# Computed maximum shift of a host atom and gap between filled and empty levels of point defects in crystals that contain selenium

Below are 7 point defects in crystals that contain selenium. Their maximum shift of a host atom and gap between filled and empty levels come from r2SCAN+D3(BJ) calculations carried out in VASP 6.6.1.

| crystal | crystal structure | defect | max. shift of a host atom (Å) | gap between filled and empty levels (eV) |
|---|---|---|---|---|
| W2SeS3 | P3m1 | H interstitial, cell of 25 atoms | 0.099 | 0.000 |
| Sn2SeS3 | Cm | S-on-Se antisite (site 2 of 2), cell of 24 atoms | 0.027 | 1.454 |
| BiSbTeSe2 | R3m | Te-on-Bi antisite, cell of 35 atoms | 0.125 | 0.000 |
| TiSnSe2S2 | P3m1 | Sn interstitial, cell of 25 atoms | 0.397 | 0.000 |
| TiSnSeS3 | P3m1 | Ti vacancy (next to 3 S and 3 Se), cell of 35 atoms | 0.987 | 0.322 |
| Ga4TeSe2S | P3m1 | S interstitial, cell of 33 atoms | 1.349 | 0.805 |
| Hf2Pt2SeS7 | Cm | Hf interstitial, cell of 25 atoms | 1.804 | 0.389 |

The gap between filled and empty levels does not follow the maximum shift of a host atom in any clear way here.